For 7 crystals that contain potassium, I calculated the mean nearest-neighbour distance, band gap and formation energy with PBEsol in the unnamed plane-wave code. The results are in the table below.

| crystal | structure | mean nearest-neighbour distance (Å) | band gap (eV) | formation energy (eV/atom) |
|---|---|---|---|---|
| K3Ta2NbS9 | P4/mmm | 2.6015 | 0.0 | -1.03 |
| KBi4IO6 | P6/mmm | 2.3520 | 2.0 | -1.14 |
| KNaCr2F8 | Immm | 1.9789 | 1.2 | -2.65 |
| KWO3 | cubic perovskite | 2.1203 | 0.0 | -2.23 |
| K4PI | R-3m | 3.2385 | 0.0 | -0.68 |
| K2Ag8Te3Se3 | Pmm2 | 2.7873 | 0.0 | -0.27 |
| KCd4P3 | R-3m | 2.6728 | 0.0 | -0.18 |

The mean nearest-neighbour distance and the formation energy tend to rise together: crystals with a larger mean nearest-neighbour distance mostly show a higher formation energy. For K4PI and KCd4P3 the tendency is reversed. The mean nearest-neighbour distance is 3.2385 Å for K4PI and 2.6728 Å for KCd4P3, while the formation energy is -0.68 eV/atom and -0.18 eV/atom, so that the formation energy of K4PI is lower despite its larger mean nearest-neighbour distance. The mean nearest-neighbour distance ranges from 1.9789 Å for KNaCr2F8 to 3.2385 Å for K4PI.

I would add that PBEsol tends to give band gaps smaller than those measured. Please bear in mind that some of these crystals exist only on paper, and calculations of this kind cannot show whether all of them can be made.